**Computed formation energy and density for a set of crystals that contain palladium**

This table contains 7 crystals that contain palladium. Their formation energy and density were not taken from experiment but calculated with PBEsol in CP2K 2026.2. No calculation is required for the mean atomic mass, which is fixed by the formula.

| crystal | structure | formation energy (eV/atom) | density (g/cm³) | mean atomic mass (u) |
|---|---|---|---|---|
| ZnCu2Pd | Heusler | -0.177 | 9.65 | 74.72 |
| PdS | P4_2/mmc | -0.395 | 6.16 | 69.24 |
| Ni3PdSi4 | Pm | -0.554 | 6.48 | 49.35 |
| Co2AgPd | P-6m2 | 0.286 | 10.32 | 83.04 |
| Au3PdSn4 | P2/m | -0.235 | 10.80 | 146.52 |
| PdSn | CsCl type | -0.315 | 9.81 | 112.56 |
| Ba2PdO3 | Immm | -2.019 | 6.74 | 71.51 |

Among the listed crystals, the formation energy of Co2AgPd is highest and that of Ba2PdO3 is lowest, with 0.286 eV/atom and -2.019 eV/atom respectively. In general, a higher formation energy goes with a higher density in this table, although the relation does not hold for every pair. Against this tendency, the density of PdS (6.16 g/cm³) is lower than that of Ba2PdO3 (6.74 g/cm³), even though the formation energy of PdS (-0.395 eV/atom) is higher than that of Ba2PdO3 (-2.019 eV/atom).